# Elastic constant C11, mean nearest-neighbour distance and band gap for a set of crystals that contain chlorine

The following 6 crystals that contain chlorine are listed with their elastic constant C11, mean nearest-neighbour distance and band gap, as calculated with r2SCAN+D3(BJ) in the program VASP 6.6.1. The mean atomic mass requires no calculation beyond the formula, so it is not a computed result.

| crystal | structure | C11 (GPa) | mean nearest-neighbour distance (Å) | band gap (eV) | mean atomic mass (u) |
|---|---|---|---|---|---|
| MgCl2 | CdI2 type | 80 | 2.4904 | 6.5 | 31.74 |
| PCl3 | P6_3 | 12 | 2.0556 | 4.4 | 34.33 |
| SnCl4 | P-43m | 13 | 2.2980 | 3.4 | 52.10 |
| HgCl | I4/mmm | 23 | 2.4579 | 2.7 | 118.02 |
| Mg2AsCl | P3m1 | 88 | 2.5134 | 1.9 | 39.75 |
| La2GeCl2 | R-3m | 81 | 2.9740 | 0.6 | 84.27 |

The elastic constant C11 ranges from 12 GPa for PCl3 to 88 GPa for Mg2AsCl. There is a tendency for a larger mean nearest-neighbour distance to go with a higher elastic constant C11. One counterexample is La2GeCl2, whose mean nearest-neighbour distance of 2.9740 Å is larger than that of Mg2AsCl (2.5134 Å), although its elastic constant C11, 81 GPa, is lower than the 88 GPa of Mg2AsCl. Although their mean nearest-neighbour distance is almost identical, at 2.4904 Å for MgCl2 and 2.4579 Å for HgCl, the two differ clearly in elastic constant C11, with 80 GPa and 23 GPa.